For 13 crystals that contain boron, the table gives the minimum direct gaps that HSE06 calculations in VASP 6.6.1 yield. A relaxation with r2SCAN precedes these calculations and supplies the structures. The formula alone fixes the mean atomic mass, so this column does not depend on the calculations.

```
crystal     structure  minimum direct gap (eV)  mean atomic mass (u)
B2AsN          Pmn2_1                     0.83                  27.6
Ga2BAs3          P3m1                     0.83                  62.5
In2BP3          I-4m2                     1.09                  55.6
GaB2SbP2         P3m1                     1.19                  45.8
AlBAsN           P3m1                     1.24                  31.7
AlB2SbP2         P3m1                     1.34                  38.7
Ga2BP3           P3m1                     1.70                  40.5
Al5B2P7           R3m                     2.05                  26.7
BP               R-3m                     3.35                  20.9
BP        zinc blende                     4.36                  20.9
GaBN2            P3m1                     4.79                  27.1
Al5BN6           P3m1                     5.54                  19.1
AlB5N6             R3                     7.04                  13.8
```

As a rule, the minimum direct gap is smaller where the mean atomic mass is higher. Compare Ga2BP3 with B2AsN: the mean atomic mass is 40.5 u for Ga2BP3 and 27.6 u for B2AsN, while the minimum direct gap is 1.70 eV and 0.83 eV. So the crystal with the higher mean atomic mass here has the larger minimum direct gap. The 3 crystals that contain arsenic have a mean minimum direct gap of 0.97 eV, the others a mean of 3.25 eV.